Table of band gap, mean nearest-neighbour distance and formation energy for crystals of space group C222

Listed below are the calculated band gap, mean nearest-neighbour distance and formation energy of 9 crystals of space group C222. All values come from optB88-vdW calculations carried out in SIESTA.

\begin{tabular}{lrrr}
\hline
crystal & band gap (eV) & mean nearest-neighbour distance (Å) & formation energy (eV/atom) \\
\hline
TiTa2Si4Ge2 & 0.00 & 2.61 & -0.3171 \\
Sc4GeSnTe8 & 0.29 & 2.92 & -0.8854 \\
Ti2WMoSi8 & 0.00 & 2.53 & -0.3403 \\
Ge2BiSb3Te8 & 0.00 & 3.04 & -0.0026 \\
Ge2BiSb3Se8 & 0.00 & 2.86 & -0.1941 \\
Hf2TiO6 & 4.23 & 1.88 & -3.3907 \\
Zr2TiO6 & 4.11 & 1.88 & -3.3326 \\
TiC2O6 & 2.61 & 1.44 & -1.6580 \\
Ge2BiSb3S8 & 0.00 & 2.75 & -0.4107 \\
\hline
\end{tabular}

On the whole, a higher formation energy goes together with a larger mean nearest-neighbour distance in this table. An exception is found in TiTa2Si4Ge2 and Sc4GeSnTe8: although the formation energy of TiTa2Si4Ge2 is higher (-0.3171 eV/atom against -0.8854 eV/atom), its mean nearest-neighbour distance is smaller than that of Sc4GeSnTe8 (2.61 Å against 2.92 Å). The series Ge2BiSb3S8 2.75 Å, Ge2BiSb3Se8 2.86 Å, Ge2BiSb3Te8 3.04 Å exchanges one element for the next heavier member of its group. At each step, the mean nearest-neighbour distance becomes larger.